## Crystals of three elements: minimum direct gap and effective electron mass

This page collects calculated minimum direct gap and effective electron mass for 9 crystals of three elements. The calculations used PBE+D3(BJ) as implemented in CP2K. Structure relaxation was done earlier, with PBEsol.

| crystal | structure | minimum direct gap (eV) | electron mass (mₑ) |
|---|---|---|---|
| SrCa2F6 | I4/mmm | 7.30 | 0.58 |
| CdSe2O5 | C2/c | 3.21 | 0.86 |
| Li5SbO | F-43m | 0.75 | 0.12 |
| BAsO4 | I-4 | 4.91 | 0.70 |
| Ba2ZnN2 | I4/mmm | 0.45 | 0.85 |
| AlB2N3 | I-4m2 | 3.59 | 0.44 |
| CdZnS2 | Pm | 1.38 | 0.15 |
| BPO4 | I-4 | 7.59 | 0.58 |
| Li2Sn2O5 | Ccc2 | 2.12 | 0.43 |

In this set, the minimum direct gap does not follow the effective electron mass in any clear way. Across the table the minimum direct gap ranges from 0.45 eV for Ba2ZnN2 to 7.59 eV for BPO4.